We calculate the band gaps of 9 crystals of space group C2/m with G0W0@PBE, using VASP, and collect the results in the table below. All calculations use geometries relaxed beforehand with r2SCAN+D3(BJ). The formula alone fixes the mean atomic mass, so this column does not come from the calculations.

```
crystal   band gap (eV)  mean atomic mass (u)
TeBr                1.5                   104
AlSe                2.3                    53
NbS2Cl2             2.6                    46
InSe                1.6                    97
TeI                 1.4                   127
ZrSn2S6             1.5                    58
Sb2S3               1.6                    68
SnH4N2F2            5.5                    21
GaSe                1.6                    74
```

- As the mean atomic mass rises, the band gap tends to fall.
- InSe and ZrSn2S6 go against the tendency. The mean atomic mass of InSe is higher (97 u, compared with 58 u), and still its band gap is larger: 1.6 eV compared with 1.5 eV.
- The band gap is largest for SnH4N2F2, at 5.5 eV, and smallest for TeI, at 1.4 eV.